A table of density, lattice parameter a and minimum optical phonon frequency for crystals of space group P-43m

For each of 11 crystals of space group P-43m, the table shows the density, lattice parameter a and minimum optical phonon frequency. These are calculated values (PET-OMat-S+D3(BJ), UPET 0.3.1).

| crystal | density (g/cm³) | a (Å) | min. optical phonon at Γ (cm⁻¹) |
|---|---|---|---|
| Al4SbAs3 | 3.88 | 5.79 | 74.3 |
| Y4Sb2S3 | 3.90 | 6.66 | -40.3 |
| Mg3BeTe4 | 4.11 | 6.21 | 52.3 |
| Ga3InP4 | 4.33 | 5.56 | 71.5 |
| Mg3HgSe4 | 4.58 | 5.98 | 33.1 |
| Mg3HgTe4 | 4.86 | 6.45 | 21.8 |
| In4As3P | 5.33 | 6.06 | 48.3 |
| Ga3InSb4 | 5.56 | 6.23 | 37.1 |
| Zn4Te3Se | 5.60 | 5.98 | 44.2 |
| Cd4Te3Se | 5.71 | 6.43 | 27.8 |
| Hg4Te3Se | 7.77 | 6.46 | 10.4 |

Where the lattice parameter a is larger, the minimum optical phonon frequency is usually lower. Mg3BeTe4 and Mg3HgSe4 are an exception. Mg3BeTe4 has a larger lattice parameter a than Mg3HgSe4 (6.21 Å and 5.98 Å), but a higher minimum optical phonon frequency (52.3 cm⁻¹ and 33.1 cm⁻¹). Going down the group, the minimum optical phonon frequency falls at each step: Zn4Te3Se 44.2 cm⁻¹, Cd4Te3Se 27.8 cm⁻¹, Hg4Te3Se 10.4 cm⁻¹. Read any negative entry as an imaginary frequency. A mode like that tells us this form of the structure is not stable.